### Crystals that contain scandium, calculated band gaps

FLEUR calculations with LDA gave the band gaps of the 10 crystals that contain scandium tabulated below. Structures had been relaxed with PBE before these calculations. The mean atomic mass is not calculated but follows from the formula.

```
crystal     structure  band gap (eV)  mean atomic mass (u)
ScAlO3            R3c            4.6                  24.0
Sc3InO6            Cm            3.3                  34.6
YScO3            R-3c            3.6                  36.4
Sc5In2N7         R-3m            0.3                  39.5
ScInN2           R-3m            1.8                  46.9
YSc2In2N5         R3m            1.2                  47.8
Y9Sc2InN12       C2/m            0.4                  48.9
ScAs        rock salt            0.0                  59.9
ScSb        rock salt            0.0                  83.4
ScCd3Ag4        Im-3m            0.0                 101.7
```

- Crystals that contain oxygen (3 in the table) average 3.8 eV in band gap, the remaining ones 0.5 eV.
- The mean atomic mass mostly falls as the band gap rises, being lower in crystals whose band gap is larger.
- Against this, YSc2In2N5 has a larger band gap than Sc5In2N7 (1.2 eV against 0.3 eV) but a higher mean atomic mass (47.8 u against 39.5 u).